### Defect formation energy and density of states near the Fermi level in point defects in crystals that contain palladium from calculations

I calculated the defect formation energy and density of states near the Fermi level of 15 point defects in crystals that contain palladium with r2SCAN. The program used was VASP 6.6.1. The results are collected in the table.

```
crystal     crystal structure                                                       defect  defect formation energy (eV)  DOS within 0.4 eV of the Fermi level (states/eV per atom)
FeNi2Pd                P4/mmm                          Ni-on-Fe antisite, cell of 32 atoms                          0.57                                                       0.72
Hf2Pd            antifluorite                                 Pd vacancy, cell of 23 atoms                          2.96                                                       1.19
LiPd7                   Fm-3m                 Pd vacancy (next to 12 Pd), cell of 31 atoms                          1.54                                                       1.07
PdPtGe                     Pm            Pt-on-Pd antisite (site 3 of 3), cell of 27 atoms                          0.15                                                       0.21
PdSi                     Pnma                                 Si vacancy, cell of 31 atoms                          0.65                                                       0.24
PdPt                   P4/mmm                                 Pd vacancy, cell of 31 atoms                          0.84                                                       1.41
TlPd3                  I4/mmm                             H interstitial, cell of 33 atoms                         -0.35                                                       0.34
PdPtSiGe               Pmc2_1                                 Pd vacancy, cell of 31 atoms                          1.66                                                       0.26
NbCuPd6                P4/mmm  Cu-on-Pd antisite (next to 4 Cu and 8 Pd), cell of 32 atoms                          0.03                                                       0.66
Pd6Si2Ge                P-62m                                 Si vacancy, cell of 26 atoms                          1.61                                                       0.33
Pd                   P6_3/mmc                             C interstitial, cell of 37 atoms                          0.35                                                       1.59
PdPt7Si7Ge                 Pm            Ge-on-Pt antisite (site 3 of 5), cell of 32 atoms                          3.38                                                       0.27
HfPd3                P6_3/mmc                   Hf vacancy (site 2 of 2), cell of 31 atoms                          5.27                                                       0.31
La3Pd4                    R-3                   Pd vacancy (site 1 of 3), cell of 27 atoms                          1.44                                                       0.63
LiGa2Pd               Heusler                                 Li vacancy, cell of 31 atoms                          0.59                                                       0.23
```

In this table, the defect formation energy and the density of states near the Fermi level are not clearly related. The C interstitial in Pd has a density of states near the Fermi level of 1.59 states/eV per atom. This is the highest density of states near the Fermi level in the table. The Pt-on-Pd antisite in PdPtGe has the lowest density of states near the Fermi level, at 0.21 states/eV per atom. The defect energies assume exchange of atoms with the pure elements. The defects themselves are neutral.